## Crystals of space group C2/c: formation energy, mean nearest-neighbour distance and band gap

Below are the formation energy, mean nearest-neighbour distance and band gap of 9 crystals of space group C2/c, all calculated in VASP 6.6.1 at the rev-vdW-DF2 level.

| crystal | formation energy (eV/atom) | mean nearest-neighbour distance (Å) | band gap (eV) |
|---|---|---|---|
| MnIrBr6 | -0.7124 | 2.4770 | 0.000 |
| VTe4 | -0.1239 | 2.7372 | 0.000 |
| TiIrBr6 | -1.0047 | 2.5082 | 0.000 |
| PdCl2 | -0.5721 | 2.3202 | 0.680 |
| VS4 | -0.6998 | 2.1089 | 0.813 |
| CrHg2O4 | -1.2342 | 1.8134 | 0.857 |
| VO4 | -1.2582 | 1.5577 | 1.285 |
| Hg2MoO4 | -1.3797 | 1.9234 | 1.571 |
| Hg2WO4 | -1.4624 | 1.9472 | 1.615 |

The formation energy ranges from -1.4624 eV/atom for Hg2WO4 to -0.1239 eV/atom for VTe4. Where the formation energy is higher, the band gap tends to be smaller. The trend fails for PdCl2 against MnIrBr6. With the higher formation energy (-0.5721 eV/atom against -0.7124 eV/atom), PdCl2 has the larger band gap (0.680 eV against 0.000 eV).